**Elastic constant C33, volume per atom and density computed for crystals of three elements**

For 16 crystals of three elements I have put together the elastic constant C33, volume per atom and density below. None of these numbers are measured. They come from MACE-MPA-0 calculations run in MACE.

| crystal | structure | C33 (GPa) | volume per atom (Å³) | density (g/cm³) |
|---|---|---|---|---|
| SiGe5N8 | R-3m | 485.95 | 9.89 | 6.033 |
| AlCuO2 | P6_3/mmc | 484.61 | 10.32 | 4.930 |
| CoW4P | P4/mcc | 358.68 | 13.72 | 16.644 |
| Sc4InN5 | I4/m | 349.11 | 11.70 | 5.177 |
| Al3Cu3Ir2 | P-6m2 | 278.35 | 14.78 | 9.213 |
| Fe6CoNi | P4/mmm | 260.42 | 11.77 | 7.987 |
| CoCuSn | P6_3/mmc | 251.92 | 14.46 | 9.233 |
| Fe2CoNi2 | I4/mmm | 239.09 | 11.53 | 8.294 |
| TaSiSb | P4/nmm | 221.98 | 18.29 | 10.009 |
| CaBi2O6 | P4_2/mnm | 191.46 | 14.88 | 6.870 |
| NdGaGe | P-6m2 | 127.69 | 22.23 | 7.136 |
| Zn2HgS3 | P3m1 | 119.00 | 22.33 | 5.299 |
| Ba3GaO5 | I4/mcm | 96.39 | 18.12 | 5.720 |
| V3Cd8Pd | P4/mmm | 86.97 | 19.15 | 8.370 |
| In3SbAs2 | I-4m2 | 60.34 | 31.84 | 5.355 |
| Cs5AuSb2 | R-3m | 35.00 | 46.30 | 4.954 |

On the whole, the volume per atom goes down as the elastic constant C33 goes up: where the elastic constant C33 is higher, the volume per atom is mostly smaller. Compare CoW4P with Fe2CoNi2: the elastic constant C33 is 358.68 GPa for CoW4P and 239.09 GPa for Fe2CoNi2, so CoW4P has the higher elastic constant C33. Even so, its volume per atom of 13.72 Å³ is larger than the 11.53 Å³ of Fe2CoNi2.